Here are 10 crystals of space group Amm2 that contain silver with their transverse speed of sound and minimum optical phonon frequency. The values come from PET-OMat-S calculations run in UPET 0.3.1.

| crystal | transverse speed of sound (km/s) | min. optical phonon at Γ (cm⁻¹) |
|---|---|---|
| Co9Ag | 2.87 | 122 |
| Mg5Ag3 | 2.04 | 57 |
| ZrNbAg2 | 2.01 | 55 |
| Al2NiCu2Ag3 | 1.86 | 55 |
| Zr2CoAg | 1.77 | 93 |
| Mg6AgSb | 1.70 | 40 |
| In2NiCu2Ag3 | 1.70 | 52 |
| NiCu2Ag3Sn2 | 1.61 | 43 |
| Cu3Ag3Sn2 | 1.41 | 48 |
| CuAg3Au2Sn2 | 1.00 | 35 |

As a rule, though with exceptions, the minimum optical phonon frequency is higher where the transverse speed of sound is higher. This does not hold for ZrNbAg2 and Zr2CoAg, though: the transverse speed of sound of ZrNbAg2 is higher (2.01 km/s compared with 1.77 km/s), yet its minimum optical phonon frequency is lower than that of Zr2CoAg (55 cm⁻¹ compared with 93 cm⁻¹). 5 of the crystals contain copper. Their minimum optical phonon frequency averages 47 cm⁻¹, while the others come to 73 cm⁻¹. Of all the crystals here, CuAg3Au2Sn2 has the lowest minimum optical phonon frequency, 35 cm⁻¹, and Co9Ag the highest, 122 cm⁻¹. These results don't show whether each crystal can be made. Some have only been described on paper.